Here the calculated mean nearest-neighbour distance, formation energy and density are shown for 9 crystals of space group Amm2 that contain sulfur. The values come from MACE-MPA-0 calculations carried out in MACE. The mean atomic mass is taken from the formula of each crystal and does not come from the calculations.

```
crystal	mean nearest-neighbour distance (Å)	mean atomic mass (u)	formation energy (eV/atom)	density (g/cm³)
Ga2In6Te7S	2.8794	110	-0.3336	5.689
Zn2Cd2SeS3	2.4432	66	-0.6972	4.601
Zn3CdSeS3	2.4173	60	-0.7138	4.463
Zn3CdS4	2.3828	55	-0.7527	4.190
Mg2ZnCdSeS3	2.4678	50	-1.0108	3.464
Mg3ZnTeS3	2.4660	45	-1.1220	3.014
Li5PS4Cl2	2.2457	22	-1.2490	1.915
Cs2Y2Hg2SeS5	2.7598	90	-1.2856	4.890
SrHf2PbS6	2.5924	84	-1.4095	5.887
```

Looking at the density column, SrHf2PbS6 comes out on top with 5.887 g/cm³ and Li5PS4Cl2 at the bottom with 1.915 g/cm³. Across most of the table, the crystals with a higher density are also the ones with a higher mean atomic mass. This does not hold for SrHf2PbS6 and Ga2In6Te7S. Although SrHf2PbS6 has the higher density of the two (5.887 g/cm³ against 5.689 g/cm³), its mean atomic mass is lower, at 84 u against 110 u. The atoms of Ga2In6Te7S are heavier than those of SrHf2PbS6, yet Ga2In6Te7S is less dense. The reason is the volume per atom, which is 31.991 Å³ for Ga2In6Te7S and 23.810 Å³ for SrHf2PbS6. Since density is the mean atomic mass divided by this volume, the extra room outweighs the heavier atoms.